Calculated effective hole mass and minimum direct gap of crystals that contain oxygen

We calculate the effective hole mass and minimum direct gap of 10 crystals that contain oxygen with LDA, using GPAW 26.7.0, and collect the results in the table below. The crystal structures stem from an earlier relaxation with PBE. The mean atomic mass does not come from the calculations. It follows from the formula.

| crystal | mean atomic mass (u) | hole mass (mₑ) | minimum direct gap (eV) |
|---|---|---|---|
| Zr2SnPbO6 (Pmm2) | 60 | 0.6 | 1.8 |
| TiGe3O8 (Immm) | 33 | 1.5 | 1.3 |
| TiSn3O8 (Immm) | 44 | 1.7 | 1.4 |
| HfGeO4 (Cmmm) | 53 | 1.7 | 1.3 |
| Zr2SiGeO8 (Cmmm) | 34 | 1.8 | 1.1 |
| HfGeO4 (P-42_1m) | 53 | 1.9 | 2.1 |
| SnSiO4 (C2) | 35 | 2.0 | 2.3 |
| Li2WGeO6 (R-3) | 37 | 2.2 | 3.0 |
| Ti2GeO6 (C2) | 29 | 2.3 | 3.6 |
| Hf2TiSiO8 (Cmm2) | 47 | 2.4 | 2.0 |

The largest value of the effective hole mass belongs to Hf2TiSiO8 (2.4 mₑ) and the smallest to Zr2SnPbO6 (0.6 mₑ). The table shows a tendency for the effective hole mass to increase with the minimum direct gap. A comparison of Zr2SnPbO6 and Zr2SiGeO8 runs against this tendency. Zr2SnPbO6 has the larger minimum direct gap of the two (1.8 eV against 1.1 eV), while its effective hole mass (0.6 mₑ) is smaller than that of Zr2SiGeO8 (1.8 mₑ).

These calculations do not show whether all of these crystals can be made, and some of them exist only on paper.